**Minimum direct gap and ionisation energy for a set of films that contain selenium**

Given below are minimum direct gap and ionisation energy of 10 films that contain selenium, as calculated with HSEsol using VASP. Structures were relaxed beforehand with PBEsol, not with the method used here.

| crystal | crystal structure | film | minimum direct gap (eV) | ionisation energy (eV) |
|---|---|---|---|---|
| Sn2TeSe(11-20) | R-3m | 8.7 Å | 0.98 | 4.798 |
| Cd3TeSe2(11-20) | P3m1 | 6.6 Å | 2.25 | 6.074 |
| Ge5Te2Se2S(010) | Cm | 4.0 Å | 1.94 | 5.483 |
| SnPbSe2(11-20) | R-3m | 4.3 Å | 1.89 | 5.085 |
| Hg2TeSe(11-20) | R3m | 11.2 Å | 0.89 | 5.535 |
| TlCuSe2(110) | I-42d | 8.3 Å | 0.74 | 5.485 |
| ZnSe(110) | zinc blende | 10.0 Å | 2.83 | 6.359 |
| InCuSe2(110) | I-42d | 4.1 Å | 2.12 | 5.936 |
| Zn2SeS(11-20) | R3m | 3.9 Å | 3.69 | 6.632 |
| CdPbTeSe(11-20) | R3m | 4.3 Å | 2.65 | 5.546 |

The ionisation energy ranges from 4.798 eV for Sn2TeSe(11-20) to 6.632 eV for Zn2SeS(11-20). Where the ionisation energy is higher, the minimum direct gap is usually larger as well.

Compare Hg2TeSe(11-20) (ionisation energy 5.535 eV, minimum direct gap 0.89 eV) with Ge5Te2Se2S(010) (ionisation energy 5.483 eV, minimum direct gap 1.94 eV). Hg2TeSe(11-20) has the higher ionisation energy, yet the smaller minimum direct gap. For Ge5Te2Se2S(010) and TlCuSe2(110), the ionisation energy is nearly identical (5.483 eV, 5.485 eV), while the minimum direct gap is clearly different (1.94 eV, 0.74 eV).